# Computed ionisation energy, minimum direct gap and electron affinity across films that contain gallium

For 15 films that contain gallium we calculated the ionisation energy, minimum direct gap and electron affinity with PBE+D3(BJ) in VASP, and the results are in the table below. The structures used here come from an earlier relaxation with PBE.

```
crystal            crystal structure    film  ionisation energy (eV)  minimum direct gap (eV)  electron affinity (eV)
Al2GaAs3(100)                   Imm2  10.2 Å                    5.19                    1.253                     4.4
GaP(10-10)                  wurtzite  10.1 Å                    5.25                    1.516                     3.8
Na2LiGaAs2(110)                 Cmce  13.9 Å                    4.12                    0.763                     3.4
GaSb(110)                zinc blende  13.2 Å                    4.48                    0.528                     4.1
Ga2O3(0001)                     R-3c   9.1 Å                    6.85                    2.676                     4.2
AlGa2Sb2As(010)                 Imm2   4.3 Å                    4.91                    1.059                     3.9
AgGaS2(110)                    I-42d   8.2 Å                    5.96                    1.668                     4.4
GaAs(110)                zinc blende   6.1 Å                    5.01                    0.976                     4.7
Al3Ga2As3P2(100)                Imm2   4.0 Å                    5.61                    1.943                     3.7
AlGa2SbAs2(11-20)               P3m1   4.2 Å                    5.20                    1.546                     3.8
Ca4LiGaAs4(010)                   Cm   8.5 Å                    3.81                    0.464                     3.4
Ga3Sb2As(100)                   Imm2   8.6 Å                    4.67                    0.929                     4.0
NaGaSe2(101)                  I4/mcm   9.9 Å                    5.37                    2.004                     3.5
CsGaS2(001)                     C2/c  16.6 Å                    5.23                    2.659                     2.6
GaN(10-10)                  wurtzite   5.6 Å                    5.71                    1.910                     3.9
```

Of all crystals in the table, Ga2O3(0001) has the largest minimum direct gap (2.676 eV) and Ca4LiGaAs4(010) the smallest minimum direct gap (0.464 eV). On the whole, the minimum direct gap and the ionisation energy go up together: a larger minimum direct gap tends to come with a higher ionisation energy. The trend breaks for CsGaS2(001) and AgGaS2(110). CsGaS2(001) has a minimum direct gap of 2.659 eV and AgGaS2(110) one of 1.668 eV, yet the ionisation energy is 5.23 eV for CsGaS2(001) and 5.96 eV for AgGaS2(110), so lower for CsGaS2(001).